This table lists the density, shear modulus and longitudinal speed of sound of 19 crystals of four elements, as calculated with PET-OMat-S in UPET 0.3.1.

\begin{tabular}{lrrr}
\hline
crystal & density (g/cm³) & shear modulus (GPa) & longitudinal speed of sound (km/s) \\
\hline
Ta2NbCN2 (Amm2) & 11.633 & 168.9 & 6.7 \\
TaMoSi3Ge (P4mm) & 8.232 & 135.9 & 6.6 \\
HfTi2NbN4 (C2/m) & 8.344 & 132.1 & 7.3 \\
Al2Ga3InN6 (R3) & 5.334 & 102.1 & 7.5 \\
FeNiPtW (P4mm) & 14.996 & 97.7 & 4.8 \\
Ir2RuWO8 (Cmmm) & 9.882 & 96.3 & 6.2 \\
Sc2Ga3InN6 (Pm) & 6.295 & 79.7 & 6.8 \\
CoNi2Cu2Rh (Pmm2) & 9.547 & 71.9 & 5.4 \\
NiPtIr2Ge4 (Pm) & 12.300 & 67.4 & 4.4 \\
Al5CoPt3Ru (Amm2) & 10.560 & 59.9 & 5.0 \\
ZrTiPdSi3 (Amm2) & 5.688 & 54.2 & 5.9 \\
Pd3Pt2IrSi3 (Pm) & 12.399 & 52.6 & 4.4 \\
Zn2Al2Pd5Pt7 (I-42m) & 14.399 & 51.9 & 4.2 \\
Ga4Co6Ge3Sn (C2) & 8.255 & 51.3 & 4.9 \\
Al2GaInS6 (R3) & 3.759 & 36.5 & 5.9 \\
Mg3TeSeS (P3m1) & 3.088 & 14.7 & 4.5 \\
Sr3Ca5In2Bi2 (Fmm2) & 4.169 & 12.2 & 3.2 \\
NaGa2CuTe4 (I-42m) & 4.840 & 11.5 & 3.2 \\
RbBiP2Se6 (P2\_1) & 4.493 & 5.2 & 2.1 \\
\hline
\end{tabular}

In most cases, the crystals whose shear modulus is higher also have a higher longitudinal speed of sound. Compared with Al2GaInS6, NiPtIr2Ge4 has the higher shear modulus (67.4 GPa against 36.5 GPa), yet its longitudinal speed of sound, at 4.4 km/s against 5.9 km/s, is lower.

FeNiPtW and ZrTiPdSi3 also run against the trend. With 97.7 GPa against 54.2 GPa, FeNiPtW has the higher shear modulus, but its longitudinal speed of sound of 4.8 km/s is lower than the 5.9 km/s found for ZrTiPdSi3. Of the crystals in the table, 4 contain nitrogen. Their mean longitudinal speed of sound is 7.1 km/s, while the remaining ones average 4.7 km/s.